Lattice parameter c and band gap of crystals of space group R3m that contain nitrogen

Listed below are 7 crystals of space group R3m that contain nitrogen together with their lattice parameter c and band gap. All values were calculated with PBE using ABINIT.

\begin{tabular}{lrr}
\hline
crystal & c (Å) & band gap (eV) \\
\hline
AlGaPN & 17.545 & 0.00 \\
ScBN2 & 15.397 & 2.55 \\
B2PN & 14.468 & 0.34 \\
ScInN2 & 17.082 & 1.24 \\
Al2PN & 17.493 & 0.00 \\
GaInAsN & 18.762 & 0.00 \\
AlBN2 & 14.080 & 3.19 \\
\hline
\end{tabular}

In general, the lattice parameter c is smaller where the band gap is larger. This does not hold for every pair. ScBN2 has a larger band gap than B2PN (2.55 eV against 0.34 eV), but a larger lattice parameter c (15.397 Å against 14.468 Å). Averaged over the 3 crystals that contain boron, the band gap is 2.03 eV. For the remaining crystals, the average is 0.31 eV.

Band gaps calculated with PBE are usually smaller than measured ones.